## How oxygen-doped crystals compare in distance to the site's neighbours, change in volume per atom, density of states near the Fermi level and substitution energy

The table below lists the distance to the site's neighbours, change in volume per atom, density of states near the Fermi level and substitution energy of 11 oxygen-doped crystals, all calculated with r2SCAN in the unnamed code.

```
crystal,crystal structure,defect,mean distance to neighbours (Å),change in volume (%),DOS within 0.4 eV of the Fermi level (states/eV per atom),substitution energy (eV)
Al2PN,C222,"O-doped, +0.8% biaxial strain in the (110) plane, cell of 32 atoms",2.0521,-2.848,0.1,-3.38
Ta6C2N,P312,"O-doped, cell of 27 atoms",2.1960,-0.302,0.3,-1.65
Zr3C2N,P-31m,"O-doped, cell of 36 atoms",2.3874,-0.297,0.3,-4.52
WN,wurtzite,"O-doped, cell of 36 atoms",2.1127,-0.107,0.6,-1.97
Nb2CN,Imm2,"O-doped, cell of 32 atoms",2.2779,0.058,0.4,-2.19
TaNbN2,Imm2,"O-doped, cell of 32 atoms",2.2484,0.097,0.1,-0.84
HfNb3C2N2,P-6m2,"O-doped, cell of 32 atoms",2.2940,0.177,0.3,-1.63
HfN,rock salt,"O-doped, cell of 32 atoms",2.3717,0.258,0.3,-0.96
B13C2,R-3m,"O-doped, cell of 60 atoms",1.8978,0.606,0.1,0.04
ScB2,P6/mmm,"O-doped, cell of 24 atoms",2.0707,0.787,0.3,-0.54
InBSbN,R3m,"O-doped, cell of 28 atoms",1.5042,0.860,0.1,-1.58
```

At the top stands O-doped B13C2, whose substitution energy of 0.04 eV is the highest in the table. At the other end lies O-doped Zr3C2N, at −4.52 eV. A larger change in volume per atom generally goes with a higher substitution energy here, although individual crystals may not follow it. The rule does not hold for every pair. O-doped Nb2CN has a larger change in volume per atom than O-doped Ta6C2N (0.058 % against −0.302 %), yet a lower substitution energy (−2.19 eV against −1.65 eV). O-doped InBSbN and O-doped TaNbN2 break the pattern as well. At 0.860 %, O-doped InBSbN has the larger change in volume per atom of the two, compared with 0.097 % for O-doped TaNbN2, and its substitution energy is nevertheless lower, at −1.58 eV against −0.84 eV. Similar changes in volume per atom, −0.302 % for O-doped Ta6C2N and −0.297 % for O-doped Zr3C2N, go here with clearly different substitution energies, −1.65 eV and −4.52 eV. The 3 crystals that contain boron have a mean substitution energy of −0.69 eV, against −2.14 eV for the rest.

The defect energies are for neutral defects, with atoms exchanged with the pure elements.